# Tabulated work function and surface energy of films with (010) faces

Calculations with r2SCAN in GPAW provided the work function and surface energy of 6 films with (010) faces, which are listed in the table below.

| crystal | crystal structure | film | work function (eV) | surface energy (J/m²) |
|---|---|---|---|---|
| W3MoSi8(010) | Cmmm | 11.7 Å | 4.55 | 2.589 |
| NiRuSiGe(010) | Pmn2_1 | 5.5 Å | 4.77 | 2.365 |
| TiAl2(010) | Pmmn | 9.4 Å | 3.98 | 1.634 |
| PdPtSi2(010) | Pmn2_1 | 5.5 Å | 5.07 | 1.621 |
| TiMo2S4(010) | C2/m | 4.7 Å | 4.76 | 0.944 |
| Sn3Te2Se(010) | C2/m | 6.6 Å | 4.27 | 0.458 |

- With 5.07 eV, the work function of PdPtSi2(010) is the largest in the table. That of TiAl2(010), 3.98 eV, is the smallest.
- The surface energy and the work function show no clear relation in this table.
- A mean work function of 4.80 eV is found for the 3 crystals that contain silicon, compared with 4.34 eV for the rest.